For each of 10 point defects in crystals that contain cadmium, the table shows the outward shift of the neighbours and defect formation energy. These are calculated values (PBEsol, VASP).

```
crystal,crystal structure,defect,mean outward shift of neighbours (Å),defect formation energy (eV)
CaCdO2,P4/mmm,"O vacancy (next to 4 Ca and 2 Cd), cell of 31 atoms",0.027,4.6
Zn5CdO6,R3,"O vacancy (site 3 of 4), cell of 23 atoms",-0.181,4.0
Zn6CdHgS8,P3m1,"S vacancy (site 4 of 8), cell of 47 atoms",-0.142,3.7
MnCd4Te5,I-4,"Cd-on-Te antisite (next to 4 Cd), cell of 30 atoms",0.027,3.0
Lu4CdNi,F-43m,"Lu vacancy (next to 2 Ni), cell of 23 atoms",-0.025,2.7
Cd2TeS,P3m1,"S vacancy, −0.75% biaxial strain in the (0001) plane, cell of 35 atoms",-0.270,2.6
ZnCd2HgTe4,P3m1,"Hg-on-Cd antisite (site 2 of 2), cell of 32 atoms",0.007,0.5
TiCdAsP,R3m,"As-on-P antisite, +1% biaxial strain in the (0001) plane, cell of 32 atoms",0.081,0.2
CdPbTe2,R-3m,"Cd-on-Pb antisite, cell of 28 atoms",-0.121,0.2
Zn2CdTe3,P3m1,"Zn-on-Cd antisite, cell of 24 atoms",-0.133,-0.1
```

- The range of defect formation energy runs from -0.1 eV for the Zn-on-Cd antisite in Zn2CdTe3 up to 4.6 eV for the O vacancy in CaCdO2.
- In this set, the outward shift of the neighbours and the defect formation energy seem to vary independently of each other.
- In the table, 5 crystals contain tellurium. Their mean defect formation energy is 1.2 eV, compared with 3.0 eV for the rest.